The table lists the net spin moment per atom, density of states near the Fermi level and volume per atom of 8 crystals of two elements, calculated with r2SCAN in VASP 6.6.1.

```
crystal              net moment per atom (μB)  DOS within 0.2 eV of the Fermi level (states/eV per atom)  volume per atom (Å³)
Co2B (I4/mcm)                           0.884                                                      0.483                 8.597
FeNi (R-3m)                             1.736                                                      0.912                11.189
ThFe2 (cubic Laves)                     1.246                                                      1.155                17.377
LaFe5 (P6/mmm)                          2.028                                                      0.858                15.857
CoRh (P-3m1)                            1.104                                                      1.042                12.549
Fe3C (R-3c)                             1.738                                                      0.498                10.211
MnRh (CsCl type)                        2.071                                                      0.835                13.835
Co3Ni (Cu3Au type)                      1.557                                                      0.766                10.701
```

Broadly, a higher density of states near the Fermi level goes with a larger volume per atom in this set. Compare FeNi and MnRh: FeNi has the higher density of states near the Fermi level, 0.912 states/eV per atom against 0.835 states/eV per atom, yet its volume per atom of 11.189 Å³ is smaller than the 13.835 Å³ found for MnRh.